This section treats 8 films with (010) faces that contain oxygen. The table gives their band gap, electron affinity and ionisation energy, each computed with LDA in CP2K. All structures enter these calculations after a prior relaxation with r2SCAN.

```
crystal       crystal structure    film  band gap (eV)  electron affinity (eV)  ionisation energy (eV)
In2O3(010)                 Pbcn   8.3 Å           0.33                    6.39                     6.7
V2Mn2O7(010)               C2/m  12.8 Å           0.45                    4.70                     5.2
MgCd3O4(010)               Amm2   8.6 Å           0.72                    4.96                     5.7
V2O5(010)                  Pmmn  11.7 Å           1.07                    5.82                     6.9
Ti2N2O(010)                  Cc   5.1 Å           1.61                    4.67                     6.3
MgZnO2(010)                  Cm   6.5 Å           2.01                    3.94                     5.9
ScOF(010)                P2_1/c   7.7 Å           2.89                    1.29                     4.2
LaCO(010)                  C2/m   4.0 Å           3.52                    1.67                     5.2
```

The ionisation energy and the electron affinity largely move together: where the ionisation energy is higher, the electron affinity is usually larger too. One exception concerns Ti2N2O(010) and MgCd3O4(010): Ti2N2O(010) has the higher ionisation energy, 6.3 eV compared with 5.7 eV, but its electron affinity, 4.67 eV, is smaller than the 4.96 eV of MgCd3O4(010). Another exception involves MgZnO2(010) and V2Mn2O7(010). Although MgZnO2(010) has the higher ionisation energy of the two, 5.9 eV compared with 5.2 eV, its electron affinity (3.94 eV) is smaller than that of V2Mn2O7(010) (4.70 eV). Among these crystals, V2O5(010) has the highest ionisation energy, 6.9 eV, and ScOF(010) the lowest, 4.2 eV.